In this example we look at 6 crystals that contain gallium. For each of them the table gives the minimum direct gap, maximum zone-centre phonon frequency without LO shift, static permittivity and refractive index, all calculated with r2SCAN+D3(BJ) using the unnamed plane-wave code.

```json
[
  {"crystal": "LaGaO3", "structure": "R-3c", "minimum direct gap (eV)": 4.70, "max. phonon at Γ, no LO shift (cm⁻¹)": 730.7, "static relative permittivity": 29.2, "long-wavelength refractive index": 2.2},
  {"crystal": "GaAlP2", "structure": "R3m", "minimum direct gap (eV)": 1.31, "max. phonon at Γ, no LO shift (cm⁻¹)": 470.0, "static relative permittivity": 11.4, "long-wavelength refractive index": 3.2},
  {"crystal": "AlGa4InP6", "structure": "R3", "minimum direct gap (eV)": 1.74, "max. phonon at Γ, no LO shift (cm⁻¹)": 448.8, "static relative permittivity": 11.0, "long-wavelength refractive index": 3.0},
  {"crystal": "Al4GaP5", "structure": "R3m", "minimum direct gap (eV)": 2.66, "max. phonon at Γ, no LO shift (cm⁻¹)": 487.7, "static relative permittivity": 9.8, "long-wavelength refractive index": 2.8},
  {"crystal": "GaCuO2", "structure": "P6_3/mmc", "minimum direct gap (eV)": 2.25, "max. phonon at Γ, no LO shift (cm⁻¹)": 776.9, "static relative permittivity": 9.7, "long-wavelength refractive index": 2.3},
  {"crystal": "AgGaS2", "structure": "I-42d", "minimum direct gap (eV)": 1.62, "max. phonon at Γ, no LO shift (cm⁻¹)": 367.9, "static relative permittivity": 8.9, "long-wavelength refractive index": 2.5}
]
```

Reading down the column, we find that the minimum direct gap is largest for LaGaO3, at 4.70 eV, and smallest for GaAlP2, at 1.31 eV. There is a clear inverse trend between the refractive index and the minimum direct gap. On the whole, the crystals with a higher refractive index show a smaller minimum direct gap. Not every pair follows the trend, however. AlGa4InP6 has a higher refractive index than AgGaS2, with 3.0 compared with 2.5, but its minimum direct gap of 1.74 eV is larger than the 1.62 eV of AgGaS2.